These 10 crystals of space group Cm are listed with their densities, which we calculated with PBEsol in VASP. No calculation is needed for the mean atomic mass, since the formula fixes it.

```
crystal	mean atomic mass (u)	density (g/cm³)
AlB3PN3	16.6	2.78
GaSi11	31.6	3.44
AlGa3P2N2	40.8	4.37
Ga4SbAs2P	72.7	5.16
CdCu4O5	44.7	6.28
Hf2TiSnO8	54.3	6.83
ZnPb4SeS4	110.1	7.13
Si3Ge2Pb3C4	74.9	7.16
Ba3SrHg2Bi4	173.7	7.66
Al6Ni3PtRu2	61.3	8.03
```

Looking at density, the range runs from 2.78 g/cm³ for AlB3PN3 up to 8.03 g/cm³ for Al6Ni3PtRu2. Crystals with a higher mean atomic mass tend to have a higher density as well, though not in every case. Compare ZnPb4SeS4 and Al6Ni3PtRu2. The mean atomic mass of ZnPb4SeS4 is higher (110.1 u against 61.3 u), but its density is lower (7.13 g/cm³ against 8.03 g/cm³). Why is ZnPb4SeS4 less dense than Al6Ni3PtRu2 when its atoms are heavier? Density is mean atomic mass over volume per atom. The volume per atom of ZnPb4SeS4 is 25.6 Å³, against 12.7 Å³ for Al6Ni3PtRu2, and that more than cancels the extra mass. Compare Ga4SbAs2P with Hf2TiSnO8 as well. The mean atomic mass is higher for Ga4SbAs2P, 72.7 u against 54.3 u, yet the density of Ga4SbAs2P is lower: 5.16 g/cm³ against 6.83 g/cm³ for Hf2TiSnO8. Compared with Hf2TiSnO8, Ga4SbAs2P has heavier atoms but a lower density. Each atom in Ga4SbAs2P takes up 23.4 Å³, against 13.2 Å³ in Hf2TiSnO8. With density equal to mean atomic mass over volume per atom, the larger volume explains the result. Averaged over the 3 crystals that contain phosphorus, the density is 4.10 g/cm³, against 6.65 g/cm³ for the rest.